Point defects in crystals that contain nitrogen: change in volume per atom and density of states near the Fermi level

The following table holds calculated values. It gives the change in volume per atom and density of states near the Fermi level for 10 point defects in crystals that contain nitrogen. The calculations used r2SCAN in the unnamed plane-wave code.

| crystal | crystal structure | defect | change in volume (%) | DOS within 0.4 eV of the Fermi level (states/eV per atom) |
|---|---|---|---|---|
| HfN | rock salt | 3.7% Cd | 0.53 | 0.266 |
| ZrHfN2 | Pm | 8.33% C | 0.63 | 0.291 |
| ZrTi4N5 | C2/m | Mo-doped, cell of 30 atoms | 0.30 | 0.391 |
| Ga5AsP2N2 | R3m | Si-doped, cell of 30 atoms | 3.56 | 0.109 |
| TaMoN2 | P-6 | 11.1% Nb | 0.03 | 0.500 |
| HfTi4N5 | R-3m | 20% C | 1.29 | 0.368 |
| NbWCN | Pmm2 | Zr-doped, −4.5% biaxial strain in the (010) plane, cell of 32 atoms | 1.12 | 0.181 |
| Ti4C3N | Pm-3m | F-doped, cell of 32 atoms | 1.25 | 0.246 |
| Zr3CN2 | C2/m | P-doped, cell of 24 atoms | 3.47 | 0.293 |
| WN | WC type | B-doped, cell of 36 atoms | 0.44 | 0.465 |

No crystal in the table has a density of states near the Fermi level above that of TaMoN2 with 11.1% Nb, which is 0.500 states/eV per atom. None has a density of states near the Fermi level below that of Si-doped Ga5AsP2N2, which is 0.109 states/eV per atom. Where the change in volume per atom is larger, the density of states near the Fermi level is usually lower. HfTi4N5 with 20% C and HfN with 3.7% Cd form an exception. HfTi4N5 with 20% C has the larger change in volume per atom of the two, with 1.29 % against 0.53 %. Its density of states near the Fermi level, however, is higher, with 0.368 states/eV per atom against 0.266 states/eV per atom.